Crystals that contain calcium: mean nearest-neighbour distance, formation energy and band gap

For 14 crystals that contain calcium the calculated mean nearest-neighbour distance, formation energy and band gap are given below. The calculations used PBEsol and were run in VASP. The mean atomic mass column comes from the formulas, not from the calculations.

```
crystal        structure  mean atomic mass (u)  mean nearest-neighbour distance (Å)  formation energy (eV/atom)  band gap (eV)
CaCS3               R-3c                 29.65                                1.928                     -0.6137            1.3
CaNbNO2             P4mm                 35.80                                2.004                     -2.3499            1.5
Ca2ScTaO6           Pmm2                 40.21                                2.019                     -3.1741            2.9
Ba2CaTi4PbO12     I4/mmm                 45.27                                2.116                     -3.0094            1.8
CaHfPb2O6           P4mm                 72.90                                2.142                     -2.1607            1.0
BaCa2Sn3O9        P4/mmm                 47.84                                2.186                     -2.2408            1.3
Ca2HfPbO6         P4/mmm                 56.18                                2.210                     -2.4426            0.8
Ca2AgBiO4         Pmc2_1                 57.63                                2.222                     -1.7656            0.0
Ca4OF6          P4_2/nmc                 26.39                                2.278                     -3.7803            4.8
CaGa2             P6/mmm                 59.84                                2.727                     -0.5116            0.0
CaCd3Ge           P4/nmm                 89.99                                2.809                     -0.1969            0.0
CaMg14W            P-6m2                 35.26                                3.007                      0.1799            0.0
Ca2AgPb             Amm2                 98.81                                3.147                     -0.4139            0.0
Sr2CaHg3           P-3m1                136.18                                3.297                     -0.5872            0.0
```

There is a tendency for the band gap to go down as the mean nearest-neighbour distance goes up, with some exceptions. Compare Ca4OF6 and CaCS3: mean nearest-neighbour distance 2.278 Å and 1.928 Å, band gap 4.8 eV and 1.3 eV. Here the crystal with the larger mean nearest-neighbour distance has the larger band gap, against the trend. Of all entries, Sr2CaHg3 shows the largest mean nearest-neighbour distance (3.297 Å) and CaCS3 the smallest (1.928 Å).